Outward shift of the neighbours and maximum shift of a host atom of point defects in crystals that contain silicon

So we have 13 point defects in crystals that contain silicon. For each, the table shows the outward shift of the neighbours and maximum shift of a host atom, calculated with PBEsol. The code was GPAW.

```
crystal     crystal structure                                                      defect  mean outward shift of neighbours (Å)  max. shift of a host atom (Å)
SiGe5                    P3m1                                Si vacancy, cell of 23 atoms                                 -0.51                           1.63
Si5Sn3                   Amm2                  Si vacancy (site 1 of 4), cell of 31 atoms                                 -0.35                           0.55
SiGe15                     Pm                 Ge vacancy (site 1 of 15), cell of 31 atoms                                 -0.35                           0.45
Si2P2S                 Cmc2_1                                 P vacancy, cell of 29 atoms                                 -0.24                           0.71
Si2Ge3C                  P3m1                                 C vacancy, cell of 23 atoms                                 -0.23                           1.58
MoSi2C3                  P3m1            C-on-Si antisite (site 1 of 4), cell of 48 atoms                                 -0.20                           0.23
SiGe2SnO8                  C2                         Si-on-Ge antisite, cell of 24 atoms                                 -0.13                           0.16
W2MoSi6                  C222                                Mo vacancy, cell of 35 atoms                                 -0.07                           0.12
Si2GeSnC4                  Pm   C vacancy (next to 1 Ge, 1 Si and 2 Sn), cell of 31 atoms                                 -0.07                           0.23
Si3GeC2                  C222  Ge-on-Si antisite (next to 3 C and 1 Ge), cell of 24 atoms                                  0.07                           0.08
Si2Ge2SnC                P3m1          Sn-on-Ge antisite (next to 4 Si), cell of 24 atoms                                  0.11                           0.20
Si3Ge4Sn                 Pmm2          Sn-on-Ge antisite (next to 4 Si), cell of 32 atoms                                  0.13                           0.13
Ta3NbSi4C8              I-4m2                                Si vacancy, cell of 31 atoms                                  0.23                           0.25
```

For the outward shift of the neighbours, the two ends are the Si vacancy in Ta3NbSi4C8 at 0.23 Å and the Si vacancy in SiGe5 at -0.51 Å. The maximum shift of a host atom and the outward shift of the neighbours mostly pull in opposite directions. The crystals with the larger maximum shift of a host atom tend to have the smaller outward shift of the neighbours. But look at the Si vacancy in Ta3NbSi4C8 and the Mo vacancy in W2MoSi6. The Si vacancy in Ta3NbSi4C8 has the larger maximum shift of a host atom, 0.25 Å against 0.12 Å. Yet its outward shift of the neighbours is larger: 0.23 Å against -0.07 Å. Another exception is the C vacancy in Si2Ge3C and the Ge vacancy in SiGe15. Of the two, the C vacancy in Si2Ge3C has the larger maximum shift of a host atom, 1.58 Å to 0.45 Å. Yet the outward shift of the neighbours of the C vacancy in Si2Ge3C is larger, -0.23 Å to -0.35 Å.